### Crystals of three elements: longitudinal speed of sound, elastic constant C33 and elastic constant C13

The table lists 10 crystals of three elements with their longitudinal speed of sound, elastic constant C33 and elastic constant C13. All values were calculated with PW91 in VASP.

| crystal | structure | longitudinal speed of sound (km/s) | C33 (GPa) | C13 (GPa) |
|---|---|---|---|---|
| HfSiC2 | P-4m2 | 5.59 | 275 | 123 |
| AlB2As3 | I-4m2 | 6.71 | 204 | 59 |
| Mg2AsH | P4/mmm | 5.95 | 154 | 17 |
| SiSn2Pb | P-4m2 | 3.33 | 58 | 29 |
| Si7Ge8Sn | P-4m2 | 5.84 | 122 | 45 |
| AlB2N3 | I-4m2 | 13.16 | 595 | 163 |
| SnPbTe2 | P4/mmm | 3.28 | 113 | 5 |
| AlGa2As3 | I-4m2 | 5.08 | 100 | 45 |
| AlGa2Sb3 | I-4m2 | 4.16 | 74 | 33 |
| Si6GeSn | R3m | 6.60 | 156 | 34 |

The largest value of the longitudinal speed of sound is 13.16 km/s, for AlB2N3. The smallest is 3.28 km/s, for SnPbTe2. As a rule, a higher elastic constant C33 comes with a higher longitudinal speed of sound. The trend is clear but not strict. Against the trend, the longitudinal speed of sound of HfSiC2 is lower than that of Mg2AsH, at 5.59 km/s against 5.95 km/s. This holds although the elastic constant C33 of HfSiC2 is higher, at 275 GPa against 154 GPa.